### Crystals of space group P3m1 that contain phosphorus, elastic constant C11, c-axis lattice thermal conductivity at 300 K and estimated Vickers hardness

The table lists elastic constant C11, c-axis lattice thermal conductivity at 300 K and estimated Vickers hardness for 8 crystals of space group P3m1 that contain phosphorus, all computed with PET-OMAD-S in UPET.

```
crystal,C11 (GPa),c-axis lattice thermal conductivity at 300 K (W/(m K)),estimated Vickers hardness (GPa)
Al6SbAs4P,111,14.2,5
Ga6Sb2AsP3,113,9.2,5
AlIn3P4,114,22.8,5
Ga3SbP2,115,11.7,5
Al2Ga4As3P3,129,19.8,6
InBSbP,132,17.8,6
AlGa3P4,141,38.2,7
GaAlP2,141,35.4,6
```

A higher elastic constant C11 usually goes with a higher estimated Vickers hardness.